**Calculated Fermi velocity and density of states near the Fermi level across crystals of three elements**

We compute the Fermi velocity and density of states near the Fermi level of 15 crystals of three elements with WC, using SIESTA, and collect the results in the table. Before these calculations, we relax the crystal structures with PBEsol. The formula alone fixes the mean atomic mass, so the calculations do not affect it.

```
crystal,structure,mean Fermi velocity (×10⁵ m/s),mean atomic mass (u),DOS within 0.2 eV of the Fermi level (states/eV per atom)
LiCo2Si,Heusler,3.6,38.22,0.632
MgCo2Si,Heusler,2.7,42.56,0.542
CrAlCo2,Heusler,1.3,49.21,0.956
TiNbSi2,Cmmm,4.3,49.24,0.529
NbVC,P3m1,2.4,51.95,0.586
MnFe2Co,P4/mmm,2.1,56.39,1.015
MnNi2Sb,Heusler,4.4,73.52,0.549
TaMoN2,P-3m1,6.2,76.23,0.383
TiMnRh2,Heusler,3.8,77.16,0.316
InNi2Ag,F-43m,5.5,85.02,0.626
CoNi2Pt,Cmmm,2.5,92.85,1.360
CoCu2Pt,Pmmm,2.5,95.28,1.127
Mn2BiAs,P-6m2,4.0,98.44,0.565
TaCo2Rh,P4/mmm,3.1,100.43,0.854
CdSnTe2,R-3m,6.6,121.58,0.261
```

CdSnTe2 shows the highest Fermi velocity in the table (6.6 ×10⁵ m/s), while CrAlCo2 shows the lowest (1.3 ×10⁵ m/s). A higher density of states near the Fermi level tends to go with a lower Fermi velocity in this set. One exception involves InNi2Ag and MgCo2Si. The density of states near the Fermi level of InNi2Ag is higher (0.626 states/eV per atom against 0.542 states/eV per atom), but its Fermi velocity is higher (5.5 ×10⁵ m/s against 2.7 ×10⁵ m/s). The tendency also fails for MnNi2Sb and TiMnRh2. Here MnNi2Sb reaches 0.549 states/eV per atom in density of states near the Fermi level against 0.316 states/eV per atom for TiMnRh2, so its density of states near the Fermi level is higher, yet its Fermi velocity is higher, with 4.4 ×10⁵ m/s against 3.8 ×10⁵ m/s. The 7 crystals that contain cobalt have a mean Fermi velocity of 2.5 ×10⁵ m/s, the others one of 4.7 ×10⁵ m/s.